Calculated values for crystals that contain bismuth, band gap, formation energy and effective electron mass

Using PBE in ABINIT, we computed the band gap, formation energy and effective electron mass of 13 crystals that contain bismuth. The table summarizes what came out. Do not count the mean atomic mass among the computed results. It is fixed by the formula.

| crystal | structure | band gap (eV) | formation energy (eV/atom) | mean atomic mass (u) | electron mass (mₑ) |
|---|---|---|---|---|---|
| BaLiBi | P-6m2 | 0.4 | −0.813 | 117.8 | 0.1 |
| NaBiSeS | R3m | 1.3 | −0.744 | 85.8 | 0.2 |
| YBiO4 | I4_1/amd | 0.8 | −1.788 | 60.3 | 0.2 |
| NaSn2BiO6 | P4mm | 1.4 | −1.379 | 56.5 | 0.3 |
| TaBi2SbO8 | Immm | 0.3 | −1.597 | 70.7 | 0.4 |
| Na2BiSbO4 | C2 | 1.2 | −1.380 | 55.1 | 0.4 |
| Li2BiAsO6 | R3 | 1.5 | −1.314 | 39.4 | 0.5 |
| Ba2TaBiO6 | R-3 | 2.7 | −2.521 | 76.1 | 0.5 |
| TiWBi2O8 | C2 | 2.2 | −1.981 | 64.8 | 0.9 |
| NaHf2BiO6 | P4mm | 2.8 | −2.570 | 68.5 | 1.0 |
| NaZr2BiO6 | P4mm | 2.8 | −2.496 | 51.0 | 1.0 |
| NaZr2BiO6 | C2/m | 3.3 | −2.472 | 51.0 | 1.6 |
| AlBi3O6 | R3 | 2.3 | −1.480 | 75.0 | 1.6 |

The table shows a positive tendency between effective electron mass and band gap. A larger effective electron mass mostly comes with a larger band gap. A counterexample: TaBi2SbO8 (effective electron mass 0.4 mₑ, band gap 0.3 eV) and NaBiSeS (effective electron mass 0.2 mₑ, band gap 1.3 eV). The effective electron mass of TaBi2SbO8 is larger, yet its band gap is smaller.